This table gives 16 point defects in crystals that contain titanium with their distance to the site's neighbours and gap between filled and empty levels, calculated in VASP with r2SCAN.

| crystal | crystal structure | defect | mean distance to neighbours (Å) | gap between filled and empty levels (eV) |
|---|---|---|---|---|
| Ti3Al | P6_3/mmc | Ge-doped, cell of 24 atoms | 2.8359 | 0.000 |
| SrCaTi2O6 | I-42m | Ba-doped, cell of 40 atoms | 2.7951 | 2.555 |
| TiRuTe | half-Heusler | Se-doped, cell of 24 atoms | 2.5949 | 1.006 |
| Hf3Ti3N4O6 | Amm2 | 16.7% Cl | 2.5526 | 0.901 |
| HfTiS4 | Cmmm | Zr-doped, cell of 24 atoms | 2.5408 | 0.186 |
| Y2Ti2O7 | Fd-3m | S-doped, cell of 44 atoms | 2.5010 | 3.414 |
| LaTiNO2 | I2_12_12_1 | 25% Cl | 2.4646 | 0.000 |
| BaSr2Ti3O9 | P-3m1 | Cl-doped, cell of 30 atoms | 2.4147 | 0.000 |
| Mg2TiSiO6 | R3 | Bi-doped, cell of 40 atoms | 2.1846 | 0.402 |
| TiGe3O8 | C2/m | 16.7% Bi | 2.1334 | 0.000 |
| Ti4AlN3 | P6_3/mmc | 16.7% C | 2.1296 | 0.000 |
| Li2Ti6O13 | C2/m | 7.69% N | 2.0843 | 0.550 |
| Zr3TiO8 | I-42m | Hf-doped, cell of 24 atoms | 2.0332 | 3.819 |
| ZrHfTi2O8 | Cm | 16.7% Pd | 2.0082 | 1.930 |
| TiGeO4 | P-42_1m | Nb-doped, cell of 24 atoms | 2.0074 | 0.000 |
| SrTiO3 | I4/mcm | Nb-doped, cell of 40 atoms | 1.9761 | 0.000 |

Here gap between filled and empty levels says little about distance to the site's neighbours. Distance to the site's neighbours is largest for Ge-doped Ti3Al (2.8359 Å) and smallest for Nb-doped SrTiO3 (1.9761 Å). Mean distance to the site's neighbours: 2.2629 Å for the 12 crystals that contain oxygen, 2.5253 Å for the others.